### Calculated band gaps for crystals that contain palladium

The table below lists the band gaps of 12 crystals that contain palladium, calculated with mBJ in VASP. All calculations start from structures that had already been relaxed with PBEsol. The mean atomic mass needs no calculation, since the formula alone fixes it.

| crystal | structure | band gap (eV) | mean atomic mass (u) |
|---|---|---|---|
| CsKPdF6 | F-43m | 3.991 | 43.60 |
| K2PdF6 | Fm-3m | 3.982 | 33.18 |
| Cs2PdF6 | Fm-3m | 3.890 | 54.03 |
| CdPdF6 | R-3 | 3.619 | 41.60 |
| ZnPdF6 | R-3 | 3.177 | 35.72 |
| Ca4PdO6 | R-3c | 2.987 | 32.98 |
| Cs4PdPtC4 | P-3m1 | 1.657 | 88.12 |
| Ca4PdS6 | R-3c | 1.075 | 41.74 |
| Ca4PdSe6 | R-3c | 0.404 | 67.32 |
| LuPdSb | half-Heusler | 0.186 | 134.38 |
| HfPdSi | Pnma | 0.000 | 104.33 |
| PdTe2 | Pa-3 | 0.000 | 120.54 |

In the series Ca4PdO6 2.987 eV, Ca4PdS6 1.075 eV, Ca4PdSe6 0.404 eV, only one element changes, moving down its group, and the band gap goes down at every step. Crystals with a higher mean atomic mass mostly have a smaller band gap. CsKPdF6 does not fit this tendency. Its mean atomic mass is higher than that of Ca4PdO6 (43.60 u against 32.98 u), yet its band gap is larger (3.991 eV against 2.987 eV).